The table below gives the minimum optical phonon frequency, shear modulus and longitudinal speed of sound of 12 crystals that contain scandium, calculated with MACE-MPA-0 in MACE 0.3.16. Do not confuse the mean atomic mass with the calculated values. It is taken from the formula.

| crystal | mean atomic mass (u) | min. optical phonon at Γ (cm⁻¹) | shear modulus (GPa) | longitudinal speed of sound (km/s) |
|---|---|---|---|---|
| NaScMn4As4 (C2/m) | 58.7 | -47 | 26.9 | 4.184 |
| Li3ScMo2As2O14 (P-1) | 28.7 | 72 | 35.6 | 5.482 |
| LaSc2BO6 (R32) | 33.6 | -77 | 39.4 | 6.091 |
| Li2Sc2SiGe3O12 (P1) | 27.1 | 75 | 43.1 | 6.589 |
| ScInBi2O6 (R-3) | 67.4 | 83 | 50.9 | 4.610 |
| Sc5BN6 (R32) | 26.6 | 69 | 52.2 | 8.008 |
| Sc3AuRu2 (P4/mmm) | 89.0 | 71 | 54.9 | 4.782 |
| ScAlCu2O4 (C2/m) | 32.9 | 92 | 59.1 | 6.987 |
| LaSc3O6 (R3) | 37.0 | 111 | 65.4 | 6.873 |
| Sc2TaNbO8 (Immm) | 41.0 | -90 | 86.3 | 7.282 |
| Sc4AlIn3N8 (Pm) | 41.5 | 91 | 110.4 | 7.513 |
| Sc3Al2InN6 (C2/m) | 32.3 | -219 | 128.1 | 8.712 |

- In most cases, going to a crystal with a higher shear modulus also brings a higher longitudinal speed of sound.
- Sc3AuRu2 and Li2Sc2SiGe3O12 run against this: Sc3AuRu2 has the higher shear modulus (54.9 GPa against 43.1 GPa), yet its longitudinal speed of sound is lower (4.782 km/s against 6.589 km/s).
- The longitudinal speed of sound runs from 4.184 km/s for NaScMn4As4 up to 8.712 km/s for Sc3Al2InN6.
- Among the crystals that contain nitrogen, of which there are 3, the longitudinal speed of sound averages 8.078 km/s. The rest of the table averages 5.876 km/s.

In the table of phonon frequencies, a negative value stands for an imaginary frequency. An imaginary frequency tells us that the structure is not stable in this form.